# The electron affinity and ionisation energy of films with (10-11) faces

The 10 films with (10-11) faces in the table below are compared by their electron affinity and ionisation energy, which were computed with VASP at the r2SCAN level.

```
crystal          crystal structure              film  electron affinity (eV)  ionisation energy (eV)
Rb2CO3(10-11)             P6_3/mcm             4.1 Å                   0.348                    3.71
C(10-11)                       R-3  13.4 Å, H-capped                   0.627                    4.01
La2O3(10-11)                 P-3m1             8.9 Å                   0.734                    2.37
Ca2SF2(10-11)                P-3m1             9.0 Å                   0.906                    2.37
La2SO2(10-11)                P-3m1             9.3 Å                   1.717                    5.00
BeF2(10-11)                 P6_222             6.6 Å                   2.140                    9.83
KSbO3(10-11)                   R-3             4.5 Å                   2.795                    5.93
CdTiO3(10-11)                  R-3            17.4 Å                   3.220                    6.39
CaMg2Sb2(10-11)              P-3m1            14.2 Å                   3.938                    5.14
TiO2(10-11)                 P6_222             3.9 Å                   4.721                    7.80
```

Crystals with a larger electron affinity tend to have a higher ionisation energy as well, although this is a general tendency and not a strict rule. Not all crystals fit this pattern, as the case of CaMg2Sb2(10-11) and BeF2(10-11) shows: the electron affinity of CaMg2Sb2(10-11) is larger (3.938 eV against 2.140 eV), while its ionisation energy is lower (5.14 eV against 9.83 eV).